# Notes on crystals of space group Pbam: lattice parameter c, effective electron mass and volume per atom

Here are 7 crystals of space group Pbam. For each one we give the lattice parameter c, effective electron mass and volume per atom, calculated with r2SCAN in VASP.

| crystal | c (Å) | electron mass (mₑ) | volume per atom (Å³) |
|---|---|---|---|
| Ca2GeO4 | 3.13 | 0.40 | 11.88 |
| Zn2SnO4 | 3.26 | 0.21 | 11.61 |
| Ca2SnO4 | 3.28 | 0.38 | 13.12 |
| Ca2PbO4 | 3.40 | 0.39 | 13.91 |
| Ta2O5 | 3.57 | 0.73 | 17.29 |
| Nb2Pd3Se8 | 3.59 | 0.60 | 23.38 |
| RbTe | 4.89 | 0.93 | 40.34 |

The effective electron mass spans a range from 0.21 mₑ for Zn2SnO4 to 0.93 mₑ for RbTe. In most cases a larger effective electron mass goes with a larger volume per atom.

Take Ca2GeO4 and Ca2SnO4. The effective electron mass of Ca2GeO4 is larger, 0.40 mₑ against 0.38 mₑ. But its volume per atom is smaller, 11.88 Å³ against 13.12 Å³. Among the crystals that contain calcium, 3 in all, the mean effective electron mass is 0.39 mₑ. Among the others it is 0.62 mₑ.